Here we collect bulk modulus and mean nearest-neighbour distance of 9 crystals that contain cobalt, each value calculated with MACE-MPA-0 using MACE 0.3.16.

```
crystal,structure,bulk modulus (GPa),mean nearest-neighbour distance (Å)
Co2PdRuSi8,Pmmm,163,2.341
LiAl2Co,Heusler,105,2.527
Co2Ir,I4/mmm,254,2.532
Co2IrRuSi8,Pmmm,169,2.351
CoNi2Ru,Cmmm,235,2.550
CoCu3,R-3m,139,2.534
CoNiIr2Ru4,P4/mmm,314,2.654
Co8PdRu,P2/c,190,2.469
CoIrRu2,P3m1,310,2.601
```

The mean nearest-neighbour distance and the bulk modulus tend to rise together here: a larger mean nearest-neighbour distance usually comes with a higher bulk modulus. CoCu3 and Co8PdRu do not fit the tendency. With the larger mean nearest-neighbour distance (2.534 Å against 2.469 Å), CoCu3 still has the lower bulk modulus (139 GPa against 190 GPa). The comparison of LiAl2Co with Co2PdRuSi8 yields a further exception. Here LiAl2Co shows the larger mean nearest-neighbour distance, 2.527 Å against 2.341 Å for Co2PdRuSi8, and still its bulk modulus is lower, namely 105 GPa rather than 163 GPa. CoNiIr2Ru4 has the highest bulk modulus in the table, at 314 GPa, and LiAl2Co the lowest, at 105 GPa.